The mean nearest-neighbour distance and surface energy of films with (11-20) faces, as calculated

All values in the table come from SevenNet-0 calculations in SevenNet 0.13.0, and they cover the mean nearest-neighbour distance and surface energy of 8 films with (11-20) faces.

| crystal | crystal structure | film | mean nearest-neighbour distance (Å) | surface energy (J/m²) |
|---|---|---|---|---|
| Li5Al4(11-20) | P-3m1 | 8.9 Å | 2.708 | 0.718 |
| TiNb3CN3(11-20) | R3m | 6.2 Å | 2.046 | 1.889 |
| La2LuYO6(11-20) | P3m1 | 3.8 Å | 2.163 | 0.862 |
| NiCu(11-20) | WC type | 4.9 Å | 2.392 | 1.741 |
| Al2AsP(11-20) | R3m | 9.9 Å | 2.371 | 0.700 |
| GaInSbAs(11-20) | R3m | 6.6 Å | 2.562 | 0.390 |
| CdHgS2(11-20) | P3m1 | 6.3 Å | 2.501 | 0.228 |
| InBP2(11-20) | P3m1 | 5.5 Å | 2.061 | −0.135 |

Between the mean nearest-neighbour distance and the surface energy there is no clear connection in these results. For NiCu(11-20) and Al2AsP(11-20), a similar mean nearest-neighbour distance (2.392 Å, 2.371 Å) goes with a clearly different surface energy (1.741 J/m², 0.700 J/m²).